Elastic constant C33, shear modulus, Poisson's ratio and elastic constant C44 across crystals that contain tellurium

Below are elastic constant C33, shear modulus, Poisson's ratio and elastic constant C44 of 20 crystals that contain tellurium. The values come from PET-MAD-S 1.6 calculations run in UPET. Whether all of these crystals can be made is not settled by calculations of this kind. Some are known only on paper.

| crystal | C33 (GPa) | shear modulus (GPa) | Poisson's ratio | C44 (GPa) |
|---|---|---|---|---|
| GeSnTeSe (R3m) | 23.9 | 18.3 | 0.22 | 27.25 |
| Ge4TeSe3 (R3m) | 20.3 | 16.7 | 0.24 | 27.72 |
| Hf4Te3SeS4 (R3m) | 71.2 | 24.2 | 0.25 | 20.77 |
| Al2HgTe4 (I-4) | 45.8 | 17.7 | 0.26 | 25.98 |
| Nb3Te4 (P6_3/m) | 114.1 | 30.3 | 0.26 | 54.67 |
| LiZnPTe4 (I-4) | 28.5 | 11.2 | 0.28 | 16.46 |
| MgZn2Te2Se (P3m1) | 89.0 | 21.4 | 0.29 | 18.68 |
| Zn6TeSe3S2 (P3m1) | 122.7 | 29.5 | 0.29 | 25.07 |
| LiAl2AgTe4 (I-4) | 49.3 | 16.2 | 0.31 | 22.50 |
| Zn2HgTe2Se (P3m1) | 89.6 | 20.0 | 0.31 | 18.20 |
| LaTeF (P6_3mc) | 101.0 | 20.1 | 0.33 | 10.09 |
| Cd3PtTeSe3 (P4/mmm) | 152.4 | 27.4 | 0.34 | 18.20 |
| Mg4TeSe2S (P3m1) | 72.5 | 16.8 | 0.34 | 14.98 |
| Mg4TeSe3 (P3m1) | 69.6 | 15.9 | 0.34 | 13.94 |
| NaAlTe2 (I-42d) | 20.3 | 8.0 | 0.35 | 13.25 |
| Cd4TeSe2S (P3m1) | 75.9 | 15.4 | 0.35 | 13.31 |
| Cd6TeSe3S2 (P3m1) | 78.2 | 15.5 | 0.36 | 13.08 |
| Hg5Te4Se (I-4) | 47.1 | 11.6 | 0.37 | 18.93 |
| Cu2HgPbTe4 (I-42m) | 54.5 | 11.2 | 0.38 | 13.76 |
| GaAuTeSe (P3m1) | 91.1 | 7.4 | 0.43 | 1.04 |

- The table shows Poisson's ratio falling as elastic constant C44 rises. Crystals with a higher elastic constant C44 mostly have a lower Poisson's ratio.
- Hg5Te4Se and LaTeF go against this tendency. Hg5Te4Se has the higher elastic constant C44 (18.93 GPa against 10.09 GPa), yet its Poisson's ratio is higher: 0.37 against 0.33.
- The same break in the trend shows for LiAl2AgTe4 and LiZnPTe4. The elastic constant C44 of LiAl2AgTe4 is higher, 22.50 GPa against 16.46 GPa, while its Poisson's ratio (0.31) is higher than that of LiZnPTe4 (0.28).
- Poisson's ratio is highest for GaAuTeSe, at 0.43, and lowest for GeSnTeSe, at 0.22.